**Calculated change in volume per atom and distance to the site's neighbours for lead-doped crystals**

For 10 lead-doped crystals, the change in volume per atom and distance to the site's neighbours were calculated with r2SCAN+rVV10, using the unnamed code. The results are given in the following table.

<table>
<tr><th>crystal</th><th>crystal structure</th><th>defect</th><th>change in volume (%)</th><th>mean distance to neighbours (Å)</th></tr>
<tr><td>LaYAl2O6</td><td>R32</td><td>Pb-doped, cell of 40 atoms</td><td>5.907</td><td>2.21</td></tr>
<tr><td>ZnS</td><td>P6_3mc</td><td>Pb-doped, cell of 32 atoms</td><td>3.835</td><td>2.71</td></tr>
<tr><td>CuHClF</td><td>R3m</td><td>Pb-doped, −1% biaxial strain in the (0001) plane, cell of 32 atoms</td><td>2.437</td><td>2.60</td></tr>
<tr><td>Rh</td><td>fcc</td><td>Pb-doped, cell of 27 atoms</td><td>2.212</td><td>2.74</td></tr>
<tr><td>GaSb</td><td>zinc blende</td><td>Pb-doped, cell of 54 atoms</td><td>1.874</td><td>2.88</td></tr>
<tr><td>GaInBiAs</td><td>R3m</td><td>Pb-doped, cell of 28 atoms</td><td>1.640</td><td>2.86</td></tr>
<tr><td>Ta2Si</td><td>I4/mcm</td><td>Pb-doped, cell of 24 atoms</td><td>1.554</td><td>3.06</td></tr>
<tr><td>Ga2SnI6</td><td>R3</td><td>Pb-doped, cell of 36 atoms</td><td>0.375</td><td>3.26</td></tr>
<tr><td>As2Te3</td><td>R-3m</td><td>Pb-doped, cell of 35 atoms</td><td>0.141</td><td>2.91</td></tr>
<tr><td>Li2MgBi</td><td>P4/mmm</td><td>Pb-doped, cell of 32 atoms</td><td>-0.061</td><td>3.08</td></tr>
</table>

Among these crystals the change in volume per atom is largest for Pb-doped LaYAl2O6 (5.907 %) and smallest for Pb-doped Li2MgBi (-0.061 %). As a tendency, the crystals whose distance to the site's neighbours is larger show a smaller change in volume per atom. An exception is found in Pb-doped ZnS and Pb-doped CuHClF: the distance to the site's neighbours of Pb-doped ZnS is larger (2.71 Å against 2.60 Å), but its change in volume per atom of 3.835 % is larger than the 2.437 % of Pb-doped CuHClF.